The following table gathers 17 crystals of four elements, together with their minimum direct gap, volume per atom and formation energy as calculated at the PBE level in GPAW.

| crystal | structure | minimum direct gap (eV) | volume per atom (Å³) | formation energy (eV/atom) |
|---|---|---|---|---|
| Zn4B3SbO10 | Cm | 3.02 | 11.940 | -1.744 |
| ZrSn2Pb3O9 | Cmm2 | 2.60 | 14.400 | -1.739 |
| Na2Li2SeS | R3m | 2.64 | 21.336 | -1.125 |
| Cs2CaZnBr6 | Fm-3m | 2.50 | 34.420 | -1.681 |
| BaZrO2F2 | R3m | 4.20 | 14.984 | -3.375 |
| KScTi2O6 | P4/mmm | 1.86 | 11.565 | -2.764 |
| LaYCu2O4 | C2/m | 2.65 | 17.007 | -2.327 |
| Zr2Fe2AsI | R3m | 0.57 | 17.873 | -0.323 |
| ZrHfGe2O8 | P2 | 3.39 | 12.610 | -2.434 |
| Cs2RbBiH6 | Fm-3m | 2.16 | 24.752 | 0.026 |
| Na2LaLuS4 | C2/m | 2.51 | 23.976 | -1.833 |
| SrTi2SnO6 | Fm-3m | 1.63 | 12.278 | -2.644 |
| LaMg2TaO6 | C2/m | 3.26 | 13.795 | -2.816 |
| KHf2BiO6 | Amm2 | 3.83 | 14.579 | -2.631 |
| ZrAl2PbO6 | P4/mmm | 2.60 | 10.497 | -2.442 |
| Cs2SnPbI6 | P4/mmm | 0.84 | 51.323 | -1.106 |
| Ag6BiSbSe6 | R3 | 1.21 | 25.814 | -0.145 |

If you plot the volume per atom against the formation energy, most points follow a rising trend, so a higher formation energy usually means a larger volume per atom. You can see an exception in Zn4B3SbO10 and BaZrO2F2: Zn4B3SbO10 has the higher formation energy of the two, -1.744 eV/atom compared with -3.375 eV/atom, and still its volume per atom (11.940 Å³) is smaller than that of BaZrO2F2 (14.984 Å³). Of all the crystals here, Cs2SnPbI6 has the largest volume per atom (51.323 Å³), while ZrAl2PbO6 has the smallest (10.497 Å³).